The following table holds calculated values of the volume per atom and formation energy for 19 crystals that contain antimony. The calculations were done with PBE+D3(BJ) in VASP 6.6.1. Calculations of this kind do not show whether all of these crystals can be made, and some of them exist only on paper.

| crystal | structure | volume per atom (Å³) | formation energy (eV/atom) |
|---|---|---|---|
| YSbI6 | R3 | 40.944 | -1.2121 |
| LaSbN2Cl2 | Pmm2 | 21.962 | -0.7203 |
| Mg2SbS2 | P6_3/mmc | 22.989 | -0.5977 |
| Mg2SbSe2 | P6_3/mmc | 24.071 | -0.4477 |
| SbAsS2I2 | Pmc2_1 | 27.711 | -0.4476 |
| BiSbS3 | Pnma | 23.864 | -0.4394 |
| GaSbSe3 | Pnma | 26.571 | -0.3642 |
| Bi2SbS3 | P3m1 | 26.005 | -0.3508 |
| InSbTeSe2 | Cm | 27.201 | -0.3095 |
| InBi2SbTe4S2 | Pm | 29.400 | -0.3014 |
| TaSbP2Cl2 | P-6m2 | 22.996 | -0.2979 |
| BiSb3Te2Se4 | R3m | 28.368 | -0.2654 |
| VSbAs2Cl2 | P-6m2 | 22.759 | -0.2391 |
| Ga3Sb3Te5Se4 | Cm | 26.597 | -0.2169 |
| InSb3Te6 | R3m | 31.072 | -0.1573 |
| CuSbPBr | P3m1 | 21.538 | -0.1353 |
| GaSb3Te6 | Cm | 30.482 | -0.1346 |
| InSb3Te5Se | Cm | 30.137 | -0.1227 |
| Sb2As2Te3Se3 | Pm | 27.567 | -0.0794 |

Within this table, the volume per atom gives no clear indication of the formation energy. The highest formation energy in the table is found for Sb2As2Te3Se3 (-0.0794 eV/atom), and the lowest for YSbI6 (-1.2121 eV/atom).